# Calculated bulk modulus and density of crystals that contain germanium

Calculations with PET-OMat-S+D3(BJ) in UPET gave the bulk modulus and density of the 6 crystals that contain germanium in this table. Only the mean atomic mass is taken from the formula. The calculations do not supply it.

| crystal | structure | mean atomic mass (u) | bulk modulus (GPa) | density (g/cm³) |
|---|---|---|---|---|
| Hf2GeN4 | Imma | 69.4 | 189.34 | 9.406 |
| Si3Ge4Pb | Amm2 | 72.7 | 57.49 | 5.114 |
| Ga3TlGe4Te4 | Cm | 101.2 | 31.76 | 5.874 |
| GeSeS | P1 | 61.2 | 22.21 | 4.143 |
| SiGe3Sn2N8 | Pm | 42.5 | 110.99 | 5.326 |
| GeSnSeS3 | P3m1 | 61.1 | 40.79 | 4.617 |

Crystals with a higher density mostly have a higher bulk modulus. Ga3TlGe4Te4 and Si3Ge4Pb go against it. Although the density of Ga3TlGe4Te4 (5.874 g/cm³) is higher than that of Si3Ge4Pb (5.114 g/cm³), its bulk modulus (31.76 GPa) is lower than the 57.49 GPa of Si3Ge4Pb. At 189.34 GPa, the bulk modulus of Hf2GeN4 is the highest. At 22.21 GPa, that of GeSeS is the lowest.